# Calculated change in volume per atom and distance to the site's neighbours of point defects in crystals that contain nitrogen

This table collects calculated change in volume per atom and distance to the site's neighbours for 12 point defects in crystals that contain nitrogen. The calculations were carried out in UPET 0.3.1 with PET-OMat-S.

| crystal | crystal structure | defect | change in volume (%) | mean distance to neighbours (Å) |
|---|---|---|---|---|
| Ba2H3NO6 | P-62m | Sr-doped, cell of 24 atoms | -4.0 | 2.852 |
| Si2GeN4 | Cc | B-doped, cell of 28 atoms | -4.0 | 1.605 |
| NbWCN | Pmma | 25% Mo | -0.2 | 2.224 |
| Al2Ga3InN6 | Cm | O-doped, cell of 36 atoms | 0.1 | 2.014 |
| Hf2CN | C2/m | 12.5% O | 0.1 | 2.345 |
| Ti4AlCN2 | P3m1 | 4.17% Mn | 0.2 | 2.185 |
| ZnSiN2 | R3m | C-doped, −1.2% biaxial strain in the (0001) plane, cell of 28 atoms | 0.5 | 1.737 |
| Ti2PN | R-3m | 14.3% Se | 1.0 | 2.602 |
| TiN | I4/mmm | Sn-doped, +2.25% biaxial strain in the (001) plane, cell of 32 atoms | 1.0 | 2.174 |
| Al4GaInN6 | P3m1 | Sc-doped, cell of 48 atoms | 1.4 | 2.066 |
| MgSiN2 | Pna2_1 | 25% Al | 3.2 | 1.881 |
| MoN | P6_3/mmc | Bi-doped, cell of 32 atoms | 3.7 | 2.408 |

For these crystals, the change in volume per atom and the distance to the site's neighbours seem to vary independently of each other.